## The Fermi velocity and formation energy of crystals of space group R3m

This table collects 14 crystals of space group R3m together with their Fermi velocity and formation energy. The values come from calculations with LDA, run in SIESTA.

| crystal | mean Fermi velocity (×10⁵ m/s) | formation energy (eV/atom) |
|---|---|---|
| GaBSbAs | 9.21 | 0.06 |
| ZrHfCN | 8.68 | -1.78 |
| VGeSnC | 5.06 | 0.43 |
| ZnNiTe2 | 4.66 | 0.12 |
| VGaGe2 | 4.49 | 0.17 |
| NbSbCl | 4.46 | -0.76 |
| CaSiGe | 4.32 | -0.52 |
| TiWN | 4.08 | -1.16 |
| ZrNbC | 3.82 | -0.58 |
| In2SiS | 3.65 | -0.14 |
| NbVPC | 3.53 | -0.68 |
| NbVSiC | 3.44 | -0.48 |
| CdCoTe2 | 3.27 | 0.19 |
| NiAgAsCl | 3.13 | -0.19 |

Of all the crystals in the table, VGeSnC has the highest formation energy, 0.43 eV/atom, and ZrHfCN has the lowest, -1.78 eV/atom. Knowing the formation energy of a crystal here does not tell you much about its Fermi velocity.